Recorded below are the ionisation energy and band gap of 13 films that contain cadmium. Every value was calculated with LDA using GPAW. Structural relaxation preceded these calculations and was done with r2SCAN.

| crystal | crystal structure | film | ionisation energy (eV) | band gap (eV) |
|---|---|---|---|---|
| CdSeO4(100) | Pmn2_1 | 13.1 Å | 8.160 | 2.025 |
| CdCl2(001) | Pnnm | 3.9 Å | 8.039 | 3.185 |
| MgZn2CdS4(010) | Cm | 5.9 Å | 6.415 | 2.416 |
| CdS(11-20) | wurtzite | 8.3 Å | 6.324 | 1.685 |
| BeCdHgSe3(11-20) | P3m1 | 8.1 Å | 5.869 | 1.266 |
| CdHg4S5(100) | Imm2 | 6.2 Å | 5.828 | 0.939 |
| Cd2HgTeS2(11-20) | P3m1 | 8.6 Å | 5.766 | 1.060 |
| MgCd2Te2Se(11-20) | P3m1 | 6.7 Å | 5.695 | 1.670 |
| Cd2PCl(11-20) | P3m1 | 6.4 Å | 5.646 | 0.997 |
| CdSiTeC(11-20) | R3m | 3.9 Å | 5.618 | 1.368 |
| CdPbSeS(10-10) | P6_3mc | 10.7 Å | 5.574 | 1.343 |
| Cd2HgTe2Se(11-20) | P3m1 | 6.8 Å | 5.459 | 1.031 |
| CdSb(010) | Pbca | 8.3 Å | 4.661 | 0.622 |

No crystal in the table exceeds CdSeO4(100) in ionisation energy (8.160 eV), and none falls below CdSb(010) (4.661 eV). Sorting the table by ionisation energy shows the band gap increasing for the most part. CdHg4S5(100) and CdPbSeS(10-10) do not fit the pattern. With 5.828 eV, CdHg4S5(100) has a higher ionisation energy than CdPbSeS(10-10) with 5.574 eV, yet the band gap of CdHg4S5(100) (0.939 eV) is smaller than that of CdPbSeS(10-10) (1.343 eV). The same holds for BeCdHgSe3(11-20) relative to MgCd2Te2Se(11-20). Its ionisation energy is higher (5.869 eV against 5.695 eV), while its band gap is smaller (1.266 eV against 1.670 eV). The ionisation energy hardly separates CdSeO4(100) (8.160 eV) from CdCl2(001) (8.039 eV), yet the band gap does, at 2.025 eV and 3.185 eV.